Calculated values of maximum atomic spin moment, defect formation energy, maximum gap near the Fermi level and outward shift of the neighbours are given for 10 point defects in crystals that contain fluorine. All calculations were carried out in the unnamed plane-wave code at the PBE level.

```
crystal,crystal structure,defect,max. spin moment of an atom (μB),defect formation energy (eV),max. gap near the Fermi level (eV),mean outward shift of neighbours (Å)
LiF,rock salt,"F vacancy, cell of 53 atoms",0.0,1.036,5.761,0.04
Ba3CaCl4F4,I4mm,"Cl vacancy (13-fold site), cell of 23 atoms",0.0,4.398,4.171,-0.07
MgF2,rutile,"F vacancy, cell of 23 atoms",0.0,1.464,4.747,0.01
CaClF,P6_3/mmc,"F vacancy, cell of 23 atoms",0.1,6.336,4.292,0.00
Cs2Tl2Cl3F3,R3m,"Cl vacancy, cell of 29 atoms",0.1,1.539,1.646,-0.12
CaF2,fluorite,"Ca vacancy, cell of 23 atoms",0.2,13.570,7.302,0.17
SrCa2F6,I4/mmm,"Sr vacancy, cell of 35 atoms",0.2,13.383,6.920,0.13
ZnF2,P4_2/mnm,"Zn vacancy, cell of 23 atoms",0.2,0.790,3.999,0.18
Li2TiF6,P4_2/mnm,"F vacancy (site 1 of 2), cell of 35 atoms",0.4,4.802,4.600,0.29
Cs4PtIrF12,P-3m1,"Cs vacancy (site 2 of 2), cell of 35 atoms",0.7,4.395,1.675,0.10
```

The outward shifts of the neighbours range from -0.12 Å for the Cl vacancy in Cs2Tl2Cl3F3 to 0.29 Å for the F vacancy in Li2TiF6. A broad positive relation between maximum atomic spin moment and outward shift of the neighbours is observed: a larger maximum atomic spin moment mostly goes with a larger outward shift of the neighbours. This does not hold for the Cs vacancy in Cs4PtIrF12 compared with the Zn vacancy in ZnF2. With a larger maximum atomic spin moment, 0.7 μB versus 0.2 μB, the Cs vacancy in Cs4PtIrF12 nonetheless has a smaller outward shift of the neighbours, 0.10 Å versus 0.18 Å. The Cl vacancy in Cs2Tl2Cl3F3 and the F vacancy in LiF likewise depart from the tendency. The maximum atomic spin moment of the Cl vacancy in Cs2Tl2Cl3F3 is larger (0.1 μB versus 0.0 μB), but its outward shift of the neighbours of -0.12 Å is smaller than the 0.04 Å obtained for the F vacancy in LiF. Averaged over the 3 crystals that contain chlorine, the outward shift of the neighbours is -0.06 Å. For the remaining crystals the mean is 0.13 Å. The defect energies are for neutral defects, with atoms exchanged with the pure elements.